**Minimum direct gaps of crystals of space group Pnma**

Calculations with WC in FLEUR were performed for 10 crystals of space group Pnma, and the resulting minimum direct gaps are collected in the table below. Relaxation of the crystal structures had been carried out with r2SCAN in advance. The mean atomic mass in the table is not a result of the calculations but follows from the formula.

| crystal | minimum direct gap (eV) | mean atomic mass (u) |
|---|---|---|
| MgH2 | 3.38 | 8.77 |
| ZrO2 | 2.89 | 41.07 |
| CsPbBr3 | 2.88 | 115.96 |
| CaH2 | 3.59 | 14.03 |
| HfO2 | 3.36 | 70.16 |
| PbCl2 | 3.84 | 92.70 |
| FeB2 | 0.61 | 25.82 |
| SnS | 1.12 | 75.38 |
| SrH2 | 3.70 | 29.88 |
| BaH2 | 3.22 | 46.45 |

The smallest minimum direct gap is obtained for FeB2, with 0.61 eV, and the largest for PbCl2, with 3.84 eV. Within this table, the mean atomic mass gives no clear indication of the minimum direct gap. Along MgH2 3.38 eV, CaH2 3.59 eV, SrH2 3.70 eV, BaH2 3.22 eV, where only one element moves down its group, the minimum direct gap does not follow a single direction. For the 4 crystals that contain hydrogen, the mean minimum direct gap is 3.47 eV. For the remaining crystals it is 2.45 eV.